The table lists the effective electron mass and band gap of 10 crystals that contain oxygen, calculated with GLLB-SC in GPAW 26.7.0. Before these calculations, each structure was relaxed with PBE. The mean atomic mass is taken from the formula, not from any calculation.

| crystal | structure | mean atomic mass (u) | electron mass (mₑ) | band gap (eV) |
|---|---|---|---|---|
| YGaH2O4 | Pm | 28.08 | 0.431 | 5.8 |
| AlGaO3 | R3 | 28.94 | 0.379 | 6.2 |
| SiGeN2O | Cc | 28.95 | 0.440 | 6.0 |
| GeO2 | Pnma | 34.88 | 0.431 | 5.1 |
| ScInCu2O4 | P-3m1 | 43.86 | 0.518 | 2.1 |
| SrZrO3 | cubic perovskite | 45.37 | 0.613 | 6.4 |
| BaZrO3 | cubic perovskite | 55.31 | 0.596 | 6.1 |
| Na2HgO2 | I4/mmm | 55.71 | 0.751 | 3.9 |
| Cs2O | R-3m | 93.94 | 0.520 | 3.6 |
| CsAu3O2 | P-3m1 | 125.97 | 2.133 | 3.3 |

The effective electron mass is largest for CsAu3O2 and smallest for AlGaO3, at 2.133 mₑ and 0.379 mₑ. Effective electron mass and mean atomic mass tend to rise together: a larger effective electron mass mostly means a higher mean atomic mass. Against this, SrZrO3 has a larger effective electron mass than Cs2O (0.613 mₑ against 0.520 mₑ) but a lower mean atomic mass (45.37 u against 93.94 u).